This table gives calculated values of the distance to the site's neighbours and change in volume per atom for 11 arsenic-doped crystals that contain sulfur. The calculations used rev-vdW-DF2 as implemented in VASP.

\begin{tabular}{lrrrr}
\hline
crystal & crystal structure & defect & mean distance to neighbours (Å) & change in volume (\%) \\
\hline
W2Mo2Te3S5 & P3m1 & As-doped, cell of 36 atoms & 2.5850 & -0.88 \\
GeSb2S4 & R3m & As-doped, cell of 28 atoms & 2.8875 & -0.78 \\
TaWS4 & P-6m2 & As-doped, cell of 24 atoms & 2.6460 & 0.71 \\
MoSeS & P-6m2 & As-doped, +2\% biaxial strain in the (0001) plane, cell of 24 atoms & 2.5262 & -1.29 \\
Sn3Se4S2 & P-3m1 & As-doped, cell of 36 atoms & 2.7377 & -1.03 \\
Zr2TiVS8 & P-3m1 & As-doped, cell of 36 atoms & 2.5812 & -0.50 \\
W2TeS3 & P3m1 & As-doped, cell of 24 atoms & 2.5614 & -0.10 \\
Mo4Te5S3 & Pm & As-doped, cell of 24 atoms & 2.5583 & -0.37 \\
ZrSnSe2S2 & P3m1 & As-doped, cell of 24 atoms & 2.6933 & -1.54 \\
W4Se5S3 & P3m1 & As-doped, cell of 36 atoms & 2.5490 & -0.51 \\
W4SeS7 & P3m1 & As-doped, cell of 36 atoms & 2.5518 & -0.09 \\
\hline
\end{tabular}

The distance to the site's neighbours ranges from 2.5262 Å for As-doped MoSeS to 2.8875 Å for As-doped GeSb2S4. Knowing the change in volume per atom of a crystal in this table says little about its distance to the site's neighbours. Taking the 3 crystals that contain molybdenum as a group, their mean distance to the site's neighbours is 2.5565 Å. The remaining crystals average 2.6510 Å.